**Computed formation energy and mean nearest-neighbour distance of crystals of space group P321**

The values in this table are formation energy and mean nearest-neighbour distance for 6 crystals of space group P321, calculated in MACE at the MACE-MPA-0 level.

| crystal | formation energy (eV/atom) | mean nearest-neighbour distance (Å) |
|---|---|---|
| NbMoN2 | -0.5902 | 2.04 |
| SiGeO4 | -2.3699 | 1.67 |
| HfSiO4 | -3.1435 | 1.76 |
| CaCO3 | -2.4517 | 1.52 |
| ZrSiO4 | -3.0523 | 1.77 |
| TiSiO4 | -3.0475 | 1.71 |

The largest mean nearest-neighbour distance in the table belongs to NbMoN2 (2.04 Å), and the smallest to CaCO3 (1.52 Å). Comparing the formation energy with the mean nearest-neighbour distance across the table, no obvious trend shows up. The series TiSiO4 1.71 Å, ZrSiO4 1.77 Å, HfSiO4 1.76 Å changes one element down a group, but the mean nearest-neighbour distance neither rises nor falls all the way.